# Minimum direct gaps of crystals of space group P6_3mc

The minimum direct gaps of 13 crystals of space group P6_3mc were calculated with LDA in FLEUR and are gathered in the table that follows. The crystal structures used here had been relaxed beforehand with PBE. Mean atomic masses are listed for reference. They follow from the formulas rather than from the calculations.

| crystal | minimum direct gap (eV) | mean atomic mass (u) |
|---|---|---|
| ZnPbTe2 | 0.8 | 131.94 |
| ZnS | 1.8 | 48.72 |
| SiSnC2 | 2.1 | 42.70 |
| MgCd2Se3 | 0.7 | 81.01 |
| AlGa2N3 | 2.3 | 34.74 |
| ZnCdTe2 | 0.4 | 108.25 |
| HfC | 0.8 | 95.25 |
| MgCd2Te3 | 0.8 | 105.32 |
| CdPbSeS | 1.0 | 107.66 |
| TiSiC2 | 1.1 | 24.99 |
| ScGa2N3 | 2.1 | 37.74 |
| ZnTe | 0.8 | 96.49 |
| SiC | 3.3 | 20.05 |

- No crystal here exceeds SiC in minimum direct gap, and none falls below ZnCdTe2, whose value of 0.4 eV compares with 3.3 eV for SiC.
- Crystals with a higher mean atomic mass tend to have a smaller minimum direct gap, though the trend is not strict.
- Not every pair follows it, however. For CdPbSeS the mean atomic mass is 107.66 u and for MgCd2Se3 it is 81.01 u, so CdPbSeS has the higher mean atomic mass, but its minimum direct gap of 1.0 eV is larger than the 0.7 eV found for MgCd2Se3.
- Taking only the 3 crystals that contain silicon, the minimum direct gap averages 2.2 eV, whereas the others average 1.1 eV.